Calculated with PBE+D3 in CP2K 2026.2, the band gaps of 8 crystals of space group P4/nmm are set out below. All crystal structures were relaxed beforehand with PBE. The mean atomic mass requires no calculation, being determined by the formula.

\begin{tabular}{lrr}
\hline
crystal & mean atomic mass (u) & band gap (eV) \\
\hline
BaZnPF & 63.2 & 0.434 \\
BaZnAsF & 74.2 & 0.257 \\
BaZnNF & 58.9 & 1.530 \\
MgSnO2 & 43.8 & 1.911 \\
CsLiBr2 & 74.9 & 4.170 \\
CuBiSeO & 91.9 & 0.228 \\
MgAgSb & 84.6 & 0.000 \\
BaZnSbF & 85.9 & 0.000 \\
\hline
\end{tabular}

- The series BaZnNF 1.530 eV, BaZnPF 0.434 eV, BaZnAsF 0.257 eV, BaZnSbF 0.000 eV, in which one element moves down its group, shows a band gap that falls at every step.
- There is a general tendency for a larger band gap to be accompanied by a lower mean atomic mass.
- Compare CsLiBr2 with BaZnPF: the band gap is 4.170 eV for CsLiBr2 and 0.434 eV for BaZnPF, so larger for CsLiBr2, whereas the mean atomic mass of CsLiBr2, 74.9 u, is higher than that of BaZnPF, 63.2 u.